**Maximum gap near the Fermi level and maximum atomic spin moment of phosphorus-doped crystals: calculated values**

Calculations with HSE06 in VASP were made for 13 phosphorus-doped crystals, and the maximum gap near the Fermi level and maximum atomic spin moment obtained from them are listed below. The atomic positions and cells had been relaxed with PBE before the present calculations were made.

| crystal | crystal structure | defect | max. gap near the Fermi level (eV) | max. spin moment of an atom (μB) |
|---|---|---|---|---|
| ScGa2InO6 | P-3m1 | P-doped, cell of 30 atoms | 0.9 | 0.354 |
| TeO2 | P4_32_12 | P-doped, cell of 24 atoms | 1.1 | 0.345 |
| MgO | I4/mmm | P-doped, +0.8% biaxial strain in the (001) plane, cell of 54 atoms | 3.3 | 0.332 |
| Cd2SeS | P3m1 | P-doped, cell of 36 atoms | 1.3 | 0.153 |
| Si3Sn | R3m | P-doped, cell of 28 atoms | 0.3 | 0.060 |
| Zn3SeS2 | Cm | P-doped, cell of 36 atoms | 2.0 | 0.209 |
| GeSb2Te2Se2 | – | P-doped, sheet, cell of 28 atoms | 0.4 | 0.169 |
| KBiTe2 | R-3m | P-doped, −0.8% biaxial strain in the (0001) plane, cell of 28 atoms | 1.3 | 0.134 |
| Al2CS | R3m | P-doped, cell of 64 atoms | 1.3 | 0.009 |
| MgZnO2 | R-3m | P-doped, cell of 32 atoms | 1.2 | 0.281 |
| SnSiO4 | C222_1 | P-doped, cell of 24 atoms | 2.7 | 0.390 |
| NaS | P6_3/mmc | P-doped, cell of 32 atoms | 1.2 | 0.288 |
| MgSe | rock salt | P-doped, cell of 54 atoms | 2.0 | 0.247 |

Across these crystals, the maximum gap near the Fermi level did not follow the maximum atomic spin moment in any recognisable way. Of all the crystals listed, P-doped MgO had the largest maximum gap near the Fermi level and P-doped Si3Sn the smallest.